**Calculated effective hole mass, mean nearest-neighbour distance, ionisation energy and layer spacing of sheets that contain sulfur**

The table below lists the effective hole mass, mean nearest-neighbour distance, ionisation energy and layer spacing of 17 sheets that contain sulfur. All values were calculated with r2SCAN+D3(BJ) using GPAW 26.7.0.

```
crystal,form,hole mass (mₑ),mean nearest-neighbour distance (Å),ionisation energy (eV),layer spacing (Å)
WS2,2 layers,0.946,2.4051,5.5,6.2185
MoS2,2 layers,1.040,2.4015,5.7,6.1700
SiS2,3 layers,0.626,2.1504,5.9,5.5477
Hf3Se5S,2 layers,0.213,2.6105,6.0,6.1993
Hf2Se3S,2 layers,0.209,2.6039,6.0,6.1741
GaS,3 layers,5.060,2.3390,6.0,7.7656
GaInSeS,2 layers,1.605,2.4913,6.0,8.1326
HfSeS,3 layers,0.207,2.5834,6.1,6.0992
Sn2Se3S,2 layers,0.382,2.6419,6.3,6.1879
PtSnS4,2 layers,0.449,2.4222,6.3,5.6954
InS,2 layers,4.636,2.5186,6.4,8.1955
Hf3SeS5,3 layers,0.275,2.5542,6.5,5.9745
Sn2SeS3,2 layers,0.480,2.5820,6.6,6.0973
HfS2,2 layers,0.274,2.5424,6.7,5.8989
ZrHfS4,2 layers,0.279,2.5456,6.7,5.8852
ZrS2,2 layers,0.288,2.5627,6.8,5.8677
ZrSn2S6,2 layers,0.417,2.5584,7.0,5.9616
```

Among the crystals in the table, GaS has the largest effective hole mass (5.060 mₑ), and HfSeS has the smallest effective hole mass (0.207 mₑ). There is a tendency in the table for the effective hole mass to be smaller where the mean nearest-neighbour distance is larger. Sn2SeS3 and HfS2 are one example that goes against this tendency. Sn2SeS3 has the larger mean nearest-neighbour distance (2.5820 Å against 2.5424 Å), but its effective hole mass is larger: 0.480 mₑ against 0.274 mₑ.